### Table of maximum gap near the Fermi level and substitution energy for point defects in crystals that contain aluminium

For 10 point defects in crystals that contain aluminium, the maximum gap near the Fermi level and substitution energy were calculated with LDA, using Quantum ESPRESSO, and are collected in the table below.

| crystal | crystal structure | defect | max. gap near the Fermi level (eV) | substitution energy (eV) |
|---|---|---|---|---|
| Al2Ga2SbP3 | R3m | As-doped, cell of 32 atoms | 0.29 | -1.01 |
| Al2CdS4 | I-4 | Mg-doped, cell of 35 atoms | 2.77 | 1.57 |
| AlGaInAs3 | Cm | Mg-doped, cell of 36 atoms | 0.53 | 0.26 |
| Al4AsP3 | Amm2 | Mg-doped, −1.2% biaxial strain in the (001) plane, cell of 32 atoms | 1.09 | 1.10 |
| YScAl2N4 | P2/m | Zn-doped, cell of 32 atoms | 0.78 | 3.59 |
| Al4InSbAs4 | Imm2 | Zn-doped, cell of 30 atoms | 0.71 | 0.83 |
| AlN | wurtzite | As-doped, cell of 36 atoms | 2.84 | 5.73 |
| GaAlN2 | P-4m2 | Si-doped, cell of 32 atoms | 0.96 | 7.21 |
| Al3AsP2 | Imm2 | Pb-doped, cell of 30 atoms | 1.12 | 2.37 |
| Al2AsP | P3m1 | Cd-doped, cell of 36 atoms | 0.75 | 1.63 |

On the whole, the maximum gap near the Fermi level and the substitution energy rise together: where the maximum gap near the Fermi level is larger, the substitution energy is mostly higher too. Not every pair follows the tendency. Mg-doped Al2CdS4 has the larger maximum gap near the Fermi level (2.77 eV, compared with 0.78 eV for Zn-doped YScAl2N4), yet its substitution energy is lower (1.57 eV, compared with 3.59 eV). A mean maximum gap near the Fermi level of 0.59 eV is found for the 3 crystals that contain gallium, against 1.44 eV for the remaining ones. The maximum gap near the Fermi level ranges from 0.29 eV for As-doped Al2Ga2SbP3 to 2.84 eV for As-doped AlN. The energies are for neutral defects, where atoms are exchanged with the pure elements.